Table of crystals of two elements with their c/a ratios

Here are 18 crystals of two elements with their c/a ratios. The values come from r2SCAN+rVV10 calculations run in the unnamed plane-wave code. The mean atomic mass isn't a calculated result. It follows directly from the formula.

| crystal | structure | c/a | mean atomic mass (u) |
|---|---|---|---|
| MoS2 | 3R-MoS2 type | 5.85 | 53 |
| PbI2 | CdI2 type | 1.55 | 154 |
| WS2 | R3m | 5.90 | 83 |
| Cu2Te | P6/mmm | 2.00 | 85 |
| WSe2 | 2H-MoS2 type | 3.98 | 114 |
| WS2 | 2H-MoS2 type | 3.94 | 83 |
| MoSe2 | 2H-MoS2 type | 3.96 | 85 |
| PtSe2 | CdI2 type | 1.41 | 118 |
| ZrS2 | CdI2 type | 1.59 | 52 |
| Ta2N | P-3m1 | 1.59 | 125 |
| TiTe2 | CdI2 type | 1.75 | 101 |
| GaSe | P6_3/mmc | 4.29 | 74 |
| PtS2 | CdI2 type | 1.44 | 86 |
| SnSe2 | CdI2 type | 1.63 | 92 |
| SnS2 | CdI2 type | 1.63 | 61 |
| Sb2Te3 | tetradymite | 7.22 | 125 |
| LaBr2 | P6_3/mmc | 3.38 | 100 |
| MoTe2 | 2H-MoS2 type | 4.00 | 117 |

The largest c/a ratio here belongs to Sb2Te3, at 7.22. The smallest c/a ratio belongs to PtSe2, at 1.41. Comparing the c/a ratio with the mean atomic mass across the table, there is no clear pattern.